This section reports calculated formation energy and product of resistivity and mean free path for 11 crystals of two elements. All values were obtained with PBE as implemented in GPAW 26.7.0.

\begin{tabular}{lrr}
\hline
crystal & formation energy (eV/atom) & resistivity × mean free path (×10⁻¹⁶ Ω m²) \\
\hline
TaNb (CsCl type) & 0.00 & 4.085 \\
CuPt (P4/mmm) & -0.12 & 7.020 \\
NbMo (Imma) & -0.12 & 7.510 \\
W2Mo (I4/mmm) & 0.00 & 7.775 \\
AlCu (P4/mmm) & -0.15 & 7.949 \\
MgRh (CsCl type) & -0.45 & 8.002 \\
NiAs (NiAs type) & -0.27 & 8.245 \\
Cu3Au (Cu3Au type) & -0.04 & 9.347 \\
Al3Co (P4/mmm) & -0.26 & 9.739 \\
PdTe2 (CdI2 type) & -0.33 & 13.806 \\
LaGa2 (P6/mmm) & -0.69 & 17.643 \\
\hline
\end{tabular}

A larger product of resistivity and mean free path mostly goes together with a lower formation energy in this table. Not every pair follows the trend, however. Cu3Au has a larger product of resistivity and mean free path than AlCu, with 9.347 ×10⁻¹⁶ Ω m² compared with 7.949 ×10⁻¹⁶ Ω m², but its formation energy of -0.04 eV/atom is higher than the -0.15 eV/atom of AlCu. For AlCu and MgRh, the product of resistivity and mean free path values of 7.949 ×10⁻¹⁶ Ω m² and 8.002 ×10⁻¹⁶ Ω m² are nearly equal, whereas the formation energy values of -0.15 eV/atom and -0.45 eV/atom are not.